**Calculated Young's modulus, density, volume per atom and Poisson's ratio of crystals that contain zirconium**

The Young's modulus, density, volume per atom and Poisson's ratio reported here for 13 crystals that contain zirconium are calculated values. I obtained them with r2SCAN, as implemented in VASP 6.6.1, and list them in the table.

| crystal | structure | Young's modulus (GPa) | density (g/cm³) | volume per atom (Å³) | Poisson's ratio |
|---|---|---|---|---|---|
| ZrHf3O8 | I-42m | 181.29 | 9.5 | 11.0 | 0.3502 |
| Zr2SiGeO8 | I-4m2 | 255.87 | 5.0 | 11.4 | 0.3053 |
| Zr3VC4 | Pm-3m | 421.72 | 6.4 | 12.1 | 0.2042 |
| Zr3TaC4 | Pm-3m | 461.67 | 8.3 | 12.5 | 0.2007 |
| Zr2CN | Pmmm | 432.96 | 6.9 | 12.6 | 0.2053 |
| SrZrO3 | P4/mbm | 244.24 | 5.4 | 14.0 | 0.2426 |
| Ba2ZrTiO6 | P4mm | 239.15 | 6.0 | 14.1 | 0.2353 |
| ZrMnIrGe | F-43m | 228.30 | 11.5 | 14.9 | 0.3210 |
| ZrAlCu2 | Heusler | 144.17 | 6.8 | 14.9 | 0.3291 |
| Zr2PC | P4/mmm | 290.72 | 5.9 | 15.9 | 0.2214 |
| ZrAl3 | Cu3Au type | 183.10 | 4.2 | 17.0 | 0.2265 |
| Zr3Ga | Cu3Au type | 145.26 | 7.0 | 20.5 | 0.2685 |
| ZrCdCu2Se4 | I-42m | 38.68 | 5.5 | 24.6 | 0.3966 |

The Poisson's ratio ranges from 0.2007 for Zr3TaC4 to 0.3966 for ZrCdCu2Se4. I observe a general tendency for the Poisson's ratio to be lower in crystals whose Young's modulus is higher, with some exceptions.

An exception is Zr2SiGeO8: its Young's modulus of 255.87 GPa is higher than that of ZrAl3 (183.10 GPa), but its Poisson's ratio is higher, 0.3053 compared with 0.2265. I also find the opposite behaviour for ZrMnIrGe and Zr3Ga, where the higher Young's modulus belongs to ZrMnIrGe (228.30 GPa, compared with 145.26 GPa for Zr3Ga) but the Poisson's ratio of ZrMnIrGe, 0.3210, is higher than the 0.2685 obtained for Zr3Ga. The crystals ZrHf3O8 and ZrAl3 have nearly the same Young's modulus, 181.29 GPa and 183.10 GPa, yet their Poisson's ratios differ clearly, 0.3502 against 0.2265.